**Densities of states near the Fermi level calculated for crystals of space group P6_3/mmc**

The values in the table were obtained from r2SCAN calculations in Quantum ESPRESSO 7.5 and cover the densities of states near the Fermi level of 10 crystals of space group P6_3/mmc. All structures used here had first been relaxed with PBE. The mean atomic mass was taken from the chemical formula and was not calculated.

| crystal | mean atomic mass (u) | DOS within 0.2 eV of the Fermi level (states/eV per atom) |
|---|---|---|
| HfC | 95 | 0.084 |
| BaCuP | 77 | 0.092 |
| Ag | 108 | 0.263 |
| MoN | 55 | 0.365 |
| TaC | 96 | 0.419 |
| CsTiCl3 | 57 | 0.465 |
| NbN | 53 | 0.668 |
| Mn3Ir | 89 | 1.054 |
| La | 139 | 1.328 |
| Pd | 106 | 2.150 |

No clear connection between the mean atomic mass and the density of states near the Fermi level was found in this set. Pd gave the highest density of states near the Fermi level of all the crystals listed (2.150 states/eV per atom), and HfC gave the lowest density of states near the Fermi level (0.084 states/eV per atom).